Calculated surface energy and work function of 8 films with (10-10) faces that contain palladium are collected in the table. All values were obtained with PBE in the unnamed code.

| crystal | crystal structure | film | surface energy (J/m²) | work function (eV) |
|---|---|---|---|---|
| NiPd5(10-10) | P-3m1 | 7.2 Å | 1.555 | 4.95 |
| PdPtSi(10-10) | P-62m | 11.2 Å | 1.517 | 4.83 |
| FePd(10-10) | R-3m | 6.3 Å | 1.593 | 4.71 |
| CuPd3Sn4(10-10) | P-3m1 | 10.7 Å | 0.819 | 4.22 |
| Pd(10-10) | hcp | 9.6 Å | 1.296 | 5.18 |
| CoPdO2(10-10) | R-3m | 6.6 Å | 1.785 | 5.00 |
| PdTe2(10-10) | CdI2 type | 17.7 Å | 0.380 | 4.72 |
| NiPdSi(10-10) | P-62m | 21.2 Å | 1.711 | 4.71 |

The work function is largest for Pd(10-10) (5.18 eV) and smallest for CuPd3Sn4(10-10) (4.22 eV). Across these crystals, the work function does not follow the surface energy in any clear way.